Here we compare minimum direct gap and mean nearest-neighbour distance for 19 crystals of space group Pmm2. The values come from calculations with PBE, run in VASP. These results say nothing about whether the crystals can all be made. Some are known only on paper.

\begin{tabular}{lrr}
\hline
crystal & minimum direct gap (eV) & mean nearest-neighbour distance (Å) \\
\hline
Y2ScAsN4 & 0.5 & 2.2117 \\
Zn3CdSe4 & 0.9 & 2.5089 \\
YSc3Al2N6 & 0.5 & 2.1543 \\
ZrSn2Pb3O9 & 1.8 & 2.1537 \\
Mg3HgSe2S2 & 1.3 & 2.5234 \\
Sc2GaInN4 & 1.7 & 2.2128 \\
Cd4SeS3 & 0.8 & 2.5827 \\
Na2TaNbO6 & 2.2 & 2.0667 \\
ScAl3N4 & 2.9 & 1.9320 \\
SrCaHf2O6 & 4.1 & 2.1461 \\
CaZnAsI & 1.6 & 2.6829 \\
HfSnPb2S6 & 1.0 & 2.5255 \\
Ca2CdGeO5 & 1.8 & 1.9925 \\
YTaPb2O6 & 2.6 & 2.0702 \\
SrHf2SnO6 & 3.2 & 2.1475 \\
ZnCdTe2 & 0.7 & 2.7473 \\
Al3Ga3As2P4 & 1.4 & 2.4051 \\
RbLiTa2O6 & 2.3 & 2.0320 \\
CsLuTeSe & 1.5 & 2.9651 \\
\hline
\end{tabular}

A similar mean nearest-neighbour distance does not mean a similar minimum direct gap. ZrSn2Pb3O9 and SrCaHf2O6 show this: 2.1537 Å and 2.1461 Å, but 1.8 eV and 4.1 eV. In most cases, the minimum direct gap is smaller when the mean nearest-neighbour distance is larger. This is a tendency, not a law. Take CaZnAsI and YSc3Al2N6. CaZnAsI has the larger mean nearest-neighbour distance, 2.6829 Å against 2.1543 Å. But its minimum direct gap is larger, 1.6 eV against 0.5 eV. The 7 crystals that contain oxygen have a mean minimum direct gap of 2.6 eV. The others average 1.2 eV.